**Crystals of space group I4/mmm that contain palladium: density of states near the Fermi level and Fermi velocity**

The following table contains calculated density of states near the Fermi level and Fermi velocity for 10 crystals of space group I4/mmm that contain palladium. The calculations used PBEsol as implemented in CP2K 2026.2. Values of the mean atomic mass were not calculated but follow from the composition stated in the formula.

```
crystal  DOS within 0.2 eV of the Fermi level (states/eV per atom)  mean Fermi velocity (×10⁵ m/s)  mean atomic mass (u)
AlCuPd2                                                      0.238                           9.898                 75.84
TaPd3                                                        0.349                           5.355                125.05
NbPd3                                                        0.468                           4.596                103.04
Ti2Pd                                                        0.612                           4.314                 67.38
ZrPd2                                                        0.615                           4.140                101.35
HfPd2                                                        0.628                           4.273                130.44
Fe2Pd                                                        0.816                           3.532                 72.70
HgPd3                                                        0.867                           3.190                129.96
CuPd3                                                        1.277                           2.503                 95.70
Pd                                                           1.534                           4.224                106.42
```

AlCuPd2 has the highest Fermi velocity in the table, 9.898 ×10⁵ m/s. The lowest value, 2.503 ×10⁵ m/s, belongs to CuPd3. A higher density of states near the Fermi level tends to accompany a lower Fermi velocity, though not in every case. Contrary to this tendency, the Fermi velocity of Pd (4.224 ×10⁵ m/s) is higher than that of Fe2Pd (3.532 ×10⁵ m/s), even though the density of states near the Fermi level of Pd (1.534 states/eV per atom) is higher than that of Fe2Pd (0.816 states/eV per atom).